## Point defects in crystals that contain sulfur: maximum atomic spin moment and density of states near the Fermi level

This covers 11 point defects in crystals that contain sulfur. The maximum atomic spin moment and density of states near the Fermi level in the table were all obtained from r2SCAN calculations in VASP 6.6.1. Before these calculations, the structures had been relaxed with PBE+D3(BJ), which is another method.

| crystal | crystal structure | defect | max. spin moment of an atom (μB) | DOS within 0.4 eV of the Fermi level (states/eV per atom) |
|---|---|---|---|---|
| TiMoTeS3 | P3m1 | S vacancy (site 2 of 3), cell of 23 atoms | 0.00 | 0.3 |
| ZrMoS4 | P-6m2 | V-doped, cell of 24 atoms | 1.05 | 0.2 |
| V2SeS3 | P3m1 | 8.33% Br | 1.06 | 0.3 |
| VMoSe3S | P3m1 | 16.7% P, −1% biaxial strain in the (0001) plane | 0.89 | 0.2 |
| VMoSe2S2 | P-6m2 | V vacancy, cell of 23 atoms | 0.01 | 0.4 |
| VSeS | P3m1 | 25% Br | 1.04 | 0.2 |
| VMoTe2S2 | P-6m2 | Al-doped, cell of 24 atoms | 1.19 | 0.4 |
| VMoSeS3 | P3m1 | 8.33% P | 1.07 | 0.2 |
| TiVSe2S2 | P3m1 | 25% Cl | 1.06 | 0.2 |
| VMoS4 | P-3m1 | 4.17% P | 0.97 | 0.2 |
| TaFeS4 | P-6m2 | Fe vacancy, cell of 23 atoms | 2.40 | 0.5 |

As far as this table goes, the density of states near the Fermi level doesn't follow the maximum atomic spin moment in any consistent way. At the top end for maximum atomic spin moment is the Fe vacancy in TaFeS4 with 2.40 μB. At the bottom is the S vacancy in TiMoTeS3 with 0.00 μB. For the 7 crystals that contain molybdenum, the mean maximum atomic spin moment is 0.74 μB. For all the others it is 1.39 μB.